### Worked example: density and lattice parameter a of crystals of space group P6/mmm that contain ruthenium

The table below lists the density and lattice parameter a of 7 crystals of space group P6/mmm that contain ruthenium, all calculated with PBE in GPAW 26.7.0.

| crystal | density (g/cm³) | a (Å) |
|---|---|---|
| RuSi2 | 6.43 | 4.1417 |
| Zn4CuRu | 8.56 | 4.2015 |
| CoAgRu2 | 9.01 | 5.2214 |
| LaLuRu6Si4 | 8.67 | 5.5873 |
| LaRu3Si2 | 8.16 | 5.6947 |
| LaYRu6Sn4 | 9.03 | 5.7745 |
| LaRu3Sn2 | 9.22 | 5.8265 |

There is a tendency here: the larger the lattice parameter a, the higher the density. It does not hold for every pair. Not every pair follows this. The density of LaRu3Si2 (8.16 g/cm³) is lower than that of CoAgRu2 (9.01 g/cm³), even though LaRu3Si2 has a larger lattice parameter a, 5.6947 Å against 5.2214 Å. Of the crystals in the table, LaRu3Sn2 has the largest lattice parameter a, at 5.8265 Å, and RuSi2 has the smallest, at 4.1417 Å.

PBE usually gives volumes slightly larger than measured ones, and so densities that are slightly too low.